The table below lists the lattice parameter b and lattice parameter c of 7 crystals of space group Pmc2_1 that contain hydrogen, all calculated with r2SCAN in VASP.

| crystal | b (Å) | c (Å) |
|---|---|---|
| HgSiH2O4 | 4.7482 | 10.64 |
| LiTeH | 4.5542 | 9.11 |
| HgGeH2O4 | 4.8454 | 10.72 |
| LiHSe | 4.1532 | 8.31 |
| LiHS | 3.9170 | 7.84 |
| HgSnH2O4 | 4.9151 | 11.03 |
| MnFeH2O4 | 4.5357 | 9.75 |

Looking at lattice parameter b alone, HgSnH2O4 leads with 4.9151 Å, and LiHS trails with 3.9170 Å. By and large, the larger the lattice parameter c, the larger the lattice parameter b. Not every pair fits. With a lattice parameter c of 9.75 Å, MnFeH2O4 is ahead of LiTeH at 9.11 Å, but its lattice parameter b of 4.5357 Å is smaller than the 4.5542 Å of LiTeH. Among the 4 crystals that contain oxygen, the mean lattice parameter b is 4.7611 Å. For all the others it is 4.2081 Å. In the series HgSiH2O4 4.7482 Å, HgGeH2O4 4.8454 Å, HgSnH2O4 4.9151 Å, only one element changes, moving down its group, and the lattice parameter b grows every time. Some of these crystals exist only on paper, and calculations of this kind cannot show which of them can be made.